For 12 crystals of space group R3m that contain oxygen, band gap and mean nearest-neighbour distance were calculated with r2SCAN in VASP 6.6.1 and are given in the table. Mean atomic masses were taken from the formulas and were not a result of the calculations.

| crystal | band gap (eV) | mean atomic mass (u) | mean nearest-neighbour distance (Å) |
|---|---|---|---|
| NaHO | 4.39 | 13.3 | 1.369 |
| NaNO3 | 3.09 | 17.0 | 1.499 |
| LiTiO2 | 0.00 | 21.7 | 2.059 |
| RbO3F | 2.68 | 30.5 | 1.877 |
| CaZn3O4 | 1.44 | 37.5 | 1.993 |
| Zn2CuGeO4 | 0.00 | 41.4 | 1.955 |
| CsClO3 | 5.85 | 43.3 | 1.838 |
| Cs2CdSeSO6 | 3.82 | 53.2 | 1.968 |
| Sn4S7O | 1.28 | 59.6 | 2.430 |
| TiBiO3 | 0.00 | 61.0 | 2.036 |
| CoBiO3 | 0.00 | 63.2 | 1.978 |
| HgGeSnO | 0.00 | 102.0 | 2.260 |

At the top of the range in mean nearest-neighbour distance stood Sn4S7O with 2.430 Å, and at the bottom NaHO with 1.369 Å. In most pairs of crystals, the one with the larger band gap had the smaller mean nearest-neighbour distance. CaZn3O4 and Zn2CuGeO4 did not fit the tendency. CaZn3O4 had the larger band gap, 1.44 eV against 0.00 eV, and still the larger mean nearest-neighbour distance, 1.993 Å against 1.955 Å. Another exception was found for Sn4S7O and TiBiO3. The band gap of Sn4S7O was larger (1.28 eV against 0.00 eV for TiBiO3), but its mean nearest-neighbour distance of 2.430 Å was larger than the 2.036 Å of TiBiO3.